Gap between filled and empty levels and maximum atomic spin moment of point defects in crystals that contain fluorine

We calculated the gap between filled and empty levels and maximum atomic spin moment of 16 point defects in crystals that contain fluorine with r2SCAN. The calculations were run in VASP. The results are in the table. Before these calculations, the structures had been relaxed with a different method, PBE.

| crystal | crystal structure | defect | gap between filled and empty levels (eV) | max. spin moment of an atom (μB) |
|---|---|---|---|---|
| NaYF4 | R-3m | Ti-doped, cell of 24 atoms | 0.0 | 0.94 |
| LiRuF6 | R-3 | Ir-doped, cell of 32 atoms | 0.0 | 2.21 |
| RhF3 | R-3c | Rh vacancy, cell of 31 atoms | 0.4 | 0.63 |
| NaF | rock salt | Hg-doped, cell of 32 atoms | 0.5 | 0.43 |
| Al2FeF9 | P-3m1 | 16.7% Sn | 0.0 | 4.16 |
| Na3ZrF8 | Cmcm | Zr-on-Na antisite (site 2 of 2), cell of 24 atoms | 0.3 | 0.66 |
| BaMgCl2F2 | Cm | Se-doped, cell of 24 atoms | 1.1 | 0.46 |
| Mg3ZnF8 | Pmmm | Mg vacancy (site 3 of 3), cell of 35 atoms | 0.0 | 0.37 |
| LiF | rock salt | F vacancy, cell of 31 atoms | 1.8 | 0.01 |
| PbF2 | fluorite | Ag-doped, cell of 24 atoms | 0.0 | 0.25 |
| BaF2 | fluorite | 25% Cs | 0.0 | 0.11 |
| MgF2 | Imma | Bi-doped, cell of 24 atoms | 1.6 | 0.43 |
| AsH4F | P6_3mc | Se-doped, cell of 36 atoms | 0.0 | 0.54 |
| MgMn3F8 | Immm | O interstitial, cell of 25 atoms | 0.2 | 4.62 |
| CaCuF4 | I4/mcm | Ca-on-Cu antisite, cell of 24 atoms | 1.6 | 0.76 |
| AgHF2 | R-3m | F interstitial, cell of 53 atoms | 0.0 | 0.10 |

For these crystals, the maximum atomic spin moment does not follow the gap between filled and empty levels in any clear way.